Using RPBE+D3 in GPAW 26.7.0, the minimum direct gap and mean nearest-neighbour distance were calculated for 8 single layers, and these values make up the table below.

| crystal | minimum direct gap (eV) | mean nearest-neighbour distance (Å) |
|---|---|---|
| AlBN2 | 3.29 | 1.546 |
| AlBP2 | 1.83 | 1.981 |
| AlBAs2 | 1.58 | 2.079 |
| SnSe2 | 1.17 | 2.746 |
| InTe | 1.56 | 2.836 |
| SbAsTe2Se | 0.89 | 2.903 |
| InSbTe2Se | 0.72 | 2.951 |
| Bi2Te2Se | 1.33 | 3.042 |

The mean nearest-neighbour distance ranges from 1.546 Å for AlBN2, which has the smallest mean nearest-neighbour distance, up to 3.042 Å for Bi2Te2Se, which has the largest mean nearest-neighbour distance. Crystals with a larger mean nearest-neighbour distance tend to have a smaller minimum direct gap, although this is a general tendency and not a strict rule. An example that breaks the trend is Bi2Te2Se, whose mean nearest-neighbour distance of 3.042 Å is larger than the 2.903 Å of SbAsTe2Se, but whose minimum direct gap of 1.33 eV is larger than the 0.89 eV of SbAsTe2Se.